Volume per atom, density and band gap for a set of crystals that contain oxygen

The values of volume per atom, density and band gap below were calculated, not measured. They cover 9 crystals that contain oxygen and were obtained with PBE in the unnamed plane-wave code.

```
crystal        structure  volume per atom (Å³)  density (g/cm³)  band gap (eV)
CrReO6            P4/mmm                12.722             5.45          0.000
SnPbBi2O6         P4/mmm                16.600             8.40          0.000
InAuSnO4          Pmc2_1                13.825             8.48          0.000
ZnHgO2              P3m1                14.933             8.28          0.000
NbRuPb2O6         P4/mmm                13.176             8.88          0.000
SrCaTi4Pb2O12     I4/mmm                12.218             6.29          1.899
K2TaNbO6            Imm2                13.243             5.62          2.196
Sc2Si3N4O3       P-42_1m                11.188             3.44          2.369
YAl3O6                R3                 9.887             4.46          4.946
```

Where the band gap is larger, the volume per atom is usually smaller. The tendency does not hold for K2TaNbO6 and CrReO6. K2TaNbO6 has a larger band gap (2.196 eV vs. 0.000 eV). Its volume per atom is nonetheless larger (13.243 Å³ vs. 12.722 Å³).